For 14 point defects in crystals that contain copper, change in volume per atom and distance to the site's neighbours were calculated with PET-OMAD-S using UPET and are tabulated below.

| crystal | crystal structure | defect | change in volume (%) | mean distance to neighbours (Å) |
|---|---|---|---|---|
| ZrCu4Ag | F-43m | W-doped, cell of 24 atoms | −1.836 | 2.831 |
| Ni4CuAuSn2 | R-3m | Al-doped, cell of 32 atoms | −1.272 | 2.715 |
| Cu4SbAs | P4mm | Si-doped, cell of 24 atoms | −0.928 | 2.550 |
| CdCu2SnTe2S2 | Fmm2 | 20% Ga | −0.597 | 2.506 |
| AlCu3 | Pmmn | 25% Zn | −0.347 | 2.566 |
| GaCuSe2 | P-4m2 | Si-doped, cell of 32 atoms | −0.188 | 2.353 |
| CuAu5Sn6 | C2/m | Ga-doped, cell of 36 atoms | 0.166 | 2.820 |
| CuPdP | P-62m | 11.1% S | 0.448 | 2.505 |
| CaCu2S2 | P-3m1 | As-doped, cell of 45 atoms | 0.814 | 2.378 |
| ScCu2 | I4/mmm | Ag-doped, cell of 27 atoms | 1.454 | 2.740 |
| AlCuO2 | R-3m | Cd-doped, cell of 28 atoms | 2.005 | 2.072 |
| Cu3AsS4 | I-42m | Bi-doped, cell of 32 atoms | 2.672 | 2.579 |
| Al4NiCu3 | P4/mmm | 12.5% In | 3.174 | 2.799 |
| InCuSe2 | R3m | 25% I | 9.386 | 3.047 |

InCuSe2 with 25% I has the largest distance to the site's neighbours (3.047 Å), Cd-doped AlCuO2 the smallest distance to the site's neighbours (2.072 Å). Here the change in volume per atom says little about the distance to the site's neighbours.